We report the distance to the site's neighbours, density of states near the Fermi level and change in volume per atom of 7 gallium-doped crystals that contain tellurium, calculated at the PBE+D3(BJ) level with VASP 6.6.1.

```
crystal     crystal structure                                                                defect  mean distance to neighbours (Å)  DOS within 0.4 eV of the Fermi level (states/eV per atom)  change in volume (%)
NbWTeS3                  P3m1                                            Ga-doped, cell of 24 atoms                           2.2867                                                      0.272                 2.597
TiMoTe2S2                P3m1                                            Ga-doped, cell of 24 atoms                           2.2571                                                      0.324                 2.413
TaNbTe2Se2              P-6m2                                            Ga-doped, cell of 24 atoms                           2.6815                                                      0.726                 1.228
PtTe                     R-3m                                            Ga-doped, cell of 28 atoms                           2.7060                                                      0.472                 0.157
HfSnTe2S2                P3m1  Ga-doped, −0.5% biaxial strain in the (0001) plane, cell of 24 atoms                           2.6767                                                      0.288                −0.074
TiSnTe4                  P3m1                                            Ga-doped, cell of 24 atoms                           2.7999                                                      0.582                −1.881
ZrSnTe4                 P-3m1                                            Ga-doped, cell of 24 atoms                           2.8194                                                      0.434                −1.953
```

A larger distance to the site's neighbours mostly goes with a smaller change in volume per atom, though not in every case. For Ga-doped NbWTeS3 and Ga-doped TiMoTe2S2, the trend is reversed: 2.2867 Å against 2.2571 Å in distance to the site's neighbours, but 2.597 % against 2.413 % in change in volume per atom, so the change in volume per atom of Ga-doped NbWTeS3 is larger. We find the smallest change in volume per atom for Ga-doped ZrSnTe4, −1.953 %, and the largest for Ga-doped NbWTeS3, 2.597 %.